# Log entry: minimum direct gaps of crystals that contain caesium

The numbers in this table are calculated, not measured: minimum direct gaps for 17 crystals that contain caesium, from PBE runs in GPAW. All geometries had been relaxed with PBEsol before this step. Mean atomic mass comes straight from the formula, not from the calculations.

| crystal | structure | mean atomic mass (u) | minimum direct gap (eV) |
|---|---|---|---|
| Cs2Sn2I3Cl3 | P-4m2 | 99 | 0.29 |
| CsAuBr3 | I4/mmm | 114 | 0.39 |
| Cs2Se3 | Cmc2_1 | 101 | 0.89 |
| CsRbPb2Br6 | P4/mmm | 111 | 1.49 |
| Cs2HfS3 | P2_1/m | 90 | 1.56 |
| Cs2TiBr2Cl4 | Imm2 | 68 | 1.70 |
| Cs2TiBr3Cl3 | R3m | 73 | 1.75 |
| Cs2ScAgCl6 | P4/mmm | 63 | 2.28 |
| CsPbI3 | Pnma | 144 | 2.50 |
| Cs3GaO3 | C2/m | 74 | 3.02 |
| CsLiH2O2 | Pm | 29 | 3.11 |
| CsInMo2O8 | P-3m1 | 47 | 3.94 |
| Cs6ZnCdCl10 | I-42m | 74 | 3.94 |
| Cs2YAgCl6 | Fm-3m | 68 | 4.11 |
| CsCNO | Pnma | 44 | 4.57 |
| Cs2RbInF6 | Fm-3m | 58 | 5.80 |
| CsScF4 | I-4m2 | 42 | 6.67 |

Roughly speaking, mean atomic mass runs against minimum direct gap: a larger minimum direct gap mostly goes with a lower mean atomic mass. Compare Cs6ZnCdCl10 with Cs2ScAgCl6: minimum direct gap is 3.94 eV and 2.28 eV, mean atomic mass is 74 u and 63 u. So Cs6ZnCdCl10 has the larger minimum direct gap but the higher mean atomic mass. CsPbI3 also goes against the trend when compared with Cs2Sn2I3Cl3. It has the larger minimum direct gap, 2.50 eV to 0.29 eV, and still its mean atomic mass of 144 u is higher than the 99 u found for Cs2Sn2I3Cl3. The minimum direct gap of CsScF4 is largest in the table at 6.67 eV, while that of Cs2Sn2I3Cl3 is smallest at 0.29 eV.